Given below are surface energy and mean nearest-neighbour distance of 8 films that contain antimony, as calculated with PET-OMat-S using UPET 0.3.1.

| crystal | crystal structure | film | surface energy (J/m²) | mean nearest-neighbour distance (Å) |
|---|---|---|---|---|
| AlIn2Sb2N(11-20) | P3m1 | 6.2 Å | 0.232 | 2.3756 |
| Sb3Te2(10-11) | R-3m | 10.9 Å | 0.266 | 2.9786 |
| Al2InSb3(100) | I-4m2 | 4.4 Å | 0.396 | 2.6812 |
| SrCd2Sb2(11-20) | P-3m1 | 7.2 Å | 0.413 | 2.9619 |
| GaAlSb2(11-20) | P3m1 | 11.0 Å | 0.445 | 2.6750 |
| Al2SbAs(11-20) | R3m | 4.2 Å | 0.469 | 2.4816 |
| Al3SbAs2(11-20) | P3m1 | 8.3 Å | 0.582 | 2.4964 |
| Ni3Sn2Sb2(001) | C2/m | 15.3 Å | 0.678 | 2.5824 |

In this table, the surface energy does not follow the mean nearest-neighbour distance in any clear way. The mean nearest-neighbour distance ranges from 2.3756 Å for AlIn2Sb2N(11-20) to 2.9786 Å for Sb3Te2(10-11).